Computed formation energy, density of states near the Fermi level and Young's modulus of crystals of space group Imm2 that contain nitrogen

Here you find 8 crystals of space group Imm2 that contain nitrogen. For each of them, the formation energy, density of states near the Fermi level and Young's modulus were calculated with PBE in the unnamed code, and the table shows the results.

```
crystal	formation energy (eV/atom)	DOS within 0.2 eV of the Fermi level (states/eV per atom)	Young's modulus (GPa)
In5AsN4	0.1495	0.098	107.3
GaIn2As2N	-0.0166	0.108	81.1
AlIn2As2N	-0.1325	0.088	78.7
Al2GaAsN2	-0.6420	0.142	170.1
TaNb2CN2	-0.8754	0.324	388.9
TaVN2	-1.1147	0.090	569.1
TiNb3N4	-1.1970	0.444	473.3
Ti4MoCN4	-1.2562	0.460	422.0
```

With 569.1 GPa, the Young's modulus of TaVN2 is the highest in this table. The Young's modulus of AlIn2As2N, 78.7 GPa, is the lowest. As a tendency, a crystal with a higher formation energy has a lower Young's modulus. Not every pair fits. Take In5AsN4 (formation energy 0.1495 eV/atom, Young's modulus 107.3 GPa) and AlIn2As2N (formation energy -0.1325 eV/atom, Young's modulus 78.7 GPa): In5AsN4 has the higher formation energy, yet its Young's modulus is higher. TaVN2 is another exception. Its formation energy of -1.1147 eV/atom is higher than the value of -1.2562 eV/atom for Ti4MoCN4, yet its Young's modulus, 569.1 GPa, is higher than that of Ti4MoCN4 (422.0 GPa). On average, the Young's modulus is 109.3 GPa for the 4 crystals that contain arsenic. For the remaining crystals it is 463.3 GPa.